Calculated lattice parameter a, minimum direct gap and formation energy of crystals of space group Imm2 that contain phosphorus

For 7 crystals of space group Imm2 that contain phosphorus, the table reports lattice parameter a, minimum direct gap and formation energy as obtained from calculations with r2SCAN+D3(BJ). These calculations were carried out in the unnamed code.

| crystal | a (Å) | minimum direct gap (eV) | formation energy (eV/atom) |
|---|---|---|---|
| In5AsP3N | 4.08 | 0.253 | -0.23 |
| Ga3Sb2P | 4.15 | 0.591 | -0.28 |
| In5AsP4 | 4.19 | 0.868 | -0.36 |
| Ga5AsP3N | 3.75 | 0.901 | -0.39 |
| Ga5AsP4 | 3.87 | 1.826 | -0.50 |
| AlGa4P5 | 3.84 | 1.965 | -0.56 |
| Al5AsP3N | 3.75 | 1.601 | -0.71 |

The data show a tendency for the lattice parameter a and the formation energy to move together. A crystal with a larger lattice parameter a mostly has a higher formation energy. In5AsP4 runs against this tendency when compared with In5AsP3N. Its lattice parameter a is larger, with 4.19 Å as opposed to 4.08 Å. Its formation energy, however, is lower, with -0.36 eV/atom as opposed to -0.23 eV/atom.